**A table of calculated surface energy and mean nearest-neighbour distance for films with (100) faces**

We calculated the surface energy and mean nearest-neighbour distance of 9 films with (100) faces with PET-OMat-S, using UPET, and collected the results in the table below.

| crystal | crystal structure | film | surface energy (J/m²) | mean nearest-neighbour distance (Å) |
|---|---|---|---|---|
| SrCa5(100) | C2/m | 9.7 Å | 0.34 | 3.8660 |
| GaIn2Sb3(100) | I-4m2 | 4.6 Å | 0.32 | 2.7544 |
| SrAg2As2(100) | P4/nmm | 4.4 Å | 0.54 | 2.6992 |
| In3SbAsP(100) | Imm2 | 8.7 Å | 0.41 | 2.6536 |
| TiSi(100) | Cmmm | 7.2 Å | 1.48 | 2.6302 |
| Ga2InSb2P(100) | I-4m2 | 6.4 Å | 0.43 | 2.5852 |
| Y2Ni2Ge(100) | Immm | 4.1 Å | 1.24 | 2.5194 |
| CoGe(100) | C2/m | 17.4 Å | 1.65 | 2.3822 |
| Zn5Se2S3(100) | C2 | 13.0 Å | 0.72 | 2.3222 |

Of the crystals listed, CoGe(100) had the highest surface energy (1.65 J/m²) and GaIn2Sb3(100) the lowest (0.32 J/m²). The data showed a general tendency for the surface energy to be lower where the mean nearest-neighbour distance was larger. One deviation concerned TiSi(100) and Zn5Se2S3(100). Although TiSi(100) had the larger mean nearest-neighbour distance, with 2.6302 Å against 2.3222 Å, its surface energy (1.48 J/m²) was higher than that of Zn5Se2S3(100) (0.72 J/m²).